Calculated substitution energy, change in volume per atom and distance to the site's neighbours for point defects in crystals that contain carbon

Below you will find 18 point defects in crystals that contain carbon. Their substitution energy, change in volume per atom and distance to the site's neighbours were calculated with MACE-MPA-0, and MACE 0.3.16 was the program used.

```
crystal	crystal structure	defect	substitution energy (eV)	change in volume (%)	mean distance to neighbours (Å)
Ti3NbCN3	R3m	Mn-doped, cell of 32 atoms	3.245	0.2	2.1741
Re2C	P6_3/mmc	Fe-doped, cell of 24 atoms	0.743	-1.7	2.0436
TaNbC	P3m1	W-doped, cell of 27 atoms	0.804	-0.7	2.1686
HfTi2CN2	I4/mmm	Pb-doped, cell of 30 atoms	6.741	4.0	2.3780
Hf2Ti2CN3	P4/mmm	O-doped, cell of 32 atoms	-3.401	0.6	2.3324
Al4C3	R-3m	Sb-doped, cell of 63 atoms	4.846	4.4	2.5053
Hf4CN3	Pm-3m	O-doped, cell of 32 atoms	-1.331	0.2	2.3413
SiC4	R3m	N-doped, cell of 40 atoms	-2.019	0.2	1.8418
Si7C	P-43m	P-doped, cell of 32 atoms	-0.191	-0.4	1.9893
TiSiC2	P3m1	Ta-doped, cell of 36 atoms	0.200	0.7	2.0471
Si6GeC5	Cm	Sb-doped, cell of 48 atoms	1.577	1.3	2.4498
SiPbC2	P-4m2	In-doped, cell of 32 atoms	2.728	2.3	2.2415
Zr2HfCN2	P-3m1	P-doped, cell of 24 atoms	0.882	2.9	2.4485
ZrHf2CN2	I4/mmm	Mo-doped, cell of 30 atoms	1.976	-1.4	2.2534
TaNbCN	R3m	Ti-doped, cell of 28 atoms	-1.315	-1.0	2.2108
Hf6CN5	P-3m1	S-doped, cell of 36 atoms	1.950	2.3	2.4702
SrHfC3N6	R3	Sc-doped, cell of 44 atoms	-0.025	-4.5	2.2667
LaB4C2	Amm2	Cl-doped, cell of 28 atoms	2.536	13.9	2.5973
```

The largest change in volume per atom belongs to Cl-doped LaB4C2, at 13.9 %. At the other end sits Sc-doped SrHfC3N6, whose change in volume per atom of -4.5 % is the smallest in the table. One trend stands out: when the change in volume per atom is larger, the distance to the site's neighbours is in most cases larger too. Not every pair follows it. Compare N-doped SiC4 and Sc-doped SrHfC3N6: the change in volume per atom of N-doped SiC4 is 0.2 %, that of Sc-doped SrHfC3N6 is -4.5 %, but for the distance to the site's neighbours we find 1.8418 Å for N-doped SiC4 and 2.2667 Å for Sc-doped SrHfC3N6, so the distance to the site's neighbours of N-doped SiC4 is smaller.

A note on the defects: they are neutral, and their energies are for atoms exchanged with the pure elements.